Films that contain nickel: density of states near the Fermi level and work function

For 12 films that contain nickel, the density of states near the Fermi level and work function were calculated with WC, using SIESTA. The results are gathered in the table below. These calculations start from structures that had been relaxed with PBE, not with the method used for the values themselves.

```
crystal          crystal structure    film  DOS within 0.2 eV of the Fermi level (states/eV per atom)  work function (eV)
NiS2(001)                     Pnma  11.1 Å                                                      0.664               5.020
MnFe2CoNi2(001)               P2/m  12.2 Å                                                      0.662               4.717
Ni2Ge3(10-10)                P-3m1   3.5 Å                                                      0.842               4.561
Al5Ni3Cu2(110)              P4/mmm   4.1 Å                                                      0.422               4.532
Ni2SiGe(010)                P2_1/m   3.4 Å                                                      0.650               4.518
CoNi2Si6(11-20)              P-3m1   3.8 Å                                                      0.433               4.481
NbNiSi(110)           half-Heusler   6.0 Å                                                      0.564               4.373
VNi3(100)                   I4/mmm   7.1 Å                                                      1.252               4.343
NiPdGe(001)                 P4/nmm  12.6 Å                                                      0.194               4.341
TiNi4W(100)                   C2/m  11.7 Å                                                      0.944               4.338
NiSi(001)                     Pnma  11.2 Å                                                      0.386               4.324
BaNi2P2(101)                I4/mmm   7.5 Å                                                      0.767               3.804
```

Among the crystals in the table, NiS2(001) has the largest work function (5.020 eV), and BaNi2P2(101) has the smallest work function (3.804 eV). For these crystals the work function does not follow the density of states near the Fermi level in any clear way.